We calculate density, lattice parameter a and elastic constant C11 for 15 crystals with the bcc structure with PBE, running GPAW, and list the results below.

```
crystal  density (g/cm³)  a (Å)  C11 (GPa)
V                   6.24  3.004     265.96
Tl                 10.95  3.958      31.40
Co                  8.78  2.814     195.56
Ba                  3.59  5.026      12.01
Li                  0.57  3.438      15.08
Ca                  1.57  4.389      14.20
Cs                  1.89  6.155       2.18
Pd                 11.45  3.137     148.94
Sc                  3.01  3.673      54.50
Rb                  1.56  5.661       3.21
Au                 17.96  3.315     130.34
Na                  1.03  4.201       8.60
Mo                 10.10  3.160     453.92
Cr                  7.47  2.849     491.23
W                  18.94  3.182     513.51
```

The elastic constant C11 is highest for W (513.51 GPa) and lowest for Cs (2.18 GPa). We see a general tendency for a higher elastic constant C11 to go with a smaller lattice parameter a. Compare W with Co: the elastic constant C11 of W is higher (513.51 GPa against 195.56 GPa), and still its lattice parameter a is larger, at 3.182 Å against 2.814 Å.